This page collects the calculated density of states near the Fermi level and work function of 6 films with (001) faces that contain silicon, obtained with LDA in CP2K. Structures come from an earlier relaxation with r2SCAN.

| crystal | crystal structure | film | DOS within 0.2 eV of the Fermi level (states/eV per atom) | work function (eV) |
|---|---|---|---|---|
| CrMoSi2(001) | P2_1 | 14.1 Å | 0.84 | 4.41 |
| TiSiGe(001) | P2/c | 8.4 Å | 0.69 | 4.43 |
| LaNiSi2(001) | Cmcm | 4.1 Å | 0.79 | 3.81 |
| TiSi2(001) | Cmcm | 5.3 Å | 0.47 | 4.67 |
| Ni2SiGe(001) | P2_1/m | 5.7 Å | 0.55 | 4.31 |
| NiSi(001) | Pnma | 11.0 Å | 0.37 | 4.53 |

The highest density of states near the Fermi level belongs to CrMoSi2(001) at 0.84 states/eV per atom, the lowest density of states near the Fermi level to NiSi(001) at 0.37 states/eV per atom. Crystals with a larger work function mostly have a lower density of states near the Fermi level. Compare CrMoSi2(001) and LaNiSi2(001): the work function of CrMoSi2(001) is larger (4.41 eV against 3.81 eV), but its density of states near the Fermi level is higher (0.84 states/eV per atom against 0.79 states/eV per atom).